## Films that contain phosphorus: ionisation energy, electron affinity and band gap

This table covers 6 films that contain phosphorus. The columns give ionisation energy, electron affinity and band gap, calculated with PBE+D3 in GPAW. Before these calculations, the structures had been relaxed with PBE.

| crystal | crystal structure | film | ionisation energy (eV) | electron affinity (eV) | band gap (eV) |
|---|---|---|---|---|---|
| GaInAsP(11-20) | P3m1 | 6.2 Å | 5.39 | 4.309 | 1.082 |
| In3SbAsP(11-20) | P3m1 | 4.4 Å | 4.98 | 3.455 | 1.523 |
| AlInSbP(11-20) | P3m1 | 8.5 Å | 4.73 | 3.772 | 0.957 |
| Al2PN(11-20) | P3m1 | 3.5 Å | 5.70 | 3.069 | 2.634 |
| K3P(0001) | P6_3/mmc | 15.2 Å | 2.11 | 1.859 | 0.248 |
| GaP(11-20) | – | 8 Å, P at the surface | 5.51 | 3.690 | 1.816 |

The band gap is largest for Al2PN(11-20) (2.634 eV) and smallest for K3P(0001) (0.248 eV). Where the band gap is larger, the ionisation energy is mostly higher too. In3SbAsP(11-20) and GaInAsP(11-20) break the trend. The band gap is larger for In3SbAsP(11-20) (1.523 eV) than for GaInAsP(11-20) (1.082 eV). The ionisation energy is lower for In3SbAsP(11-20) (4.98 eV) than for GaInAsP(11-20) (5.39 eV).